### Crystals that contain titanium: calculated effective electron mass, band gap and effective hole mass

We consider 6 crystals that contain titanium. Their effective electron mass, band gap and effective hole mass were calculated at the LDA (VWN) level with FLEUR and are listed in the table. Relaxation of the crystal structures had been carried out earlier, with PBEsol. The column for the mean atomic mass is derived from the formula rather than from the calculations.

| crystal | structure | electron mass (mₑ) | mean atomic mass (u) | band gap (eV) | hole mass (mₑ) |
|---|---|---|---|---|---|
| TiSiO4 | Cmmm | 0.816 | 23 | 1.02 | 1.8 |
| MgTiO3 | R3m | 0.432 | 24 | 2.17 | 1.5 |
| KTiCuN2 | P-4m2 | 0.455 | 36 | 1.03 | 1.4 |
| TiO2 | I4_1/amd | 0.550 | 27 | 2.03 | 1.4 |
| TiC | zinc blende | 0.552 | 30 | 0.33 | 0.9 |
| TiSnPb2O6 | Fm-3m | 0.284 | 68 | 2.59 | 0.5 |

The effective electron mass and the band gap broadly move in opposite directions: a larger effective electron mass usually goes with a smaller band gap. An example that departs from the trend is TiSiO4. Its effective electron mass of 0.816 mₑ lies above the 0.552 mₑ of TiC, yet its band gap is larger: 1.02 eV against 0.33 eV. The largest effective electron mass in the table belongs to TiSiO4 (0.816 mₑ), and the smallest to TiSnPb2O6 (0.284 mₑ). For TiO2 and TiC, the effective electron mass is nearly the same, 0.550 mₑ and 0.552 mₑ, whereas the band gap differs clearly, 2.03 eV compared with 0.33 eV.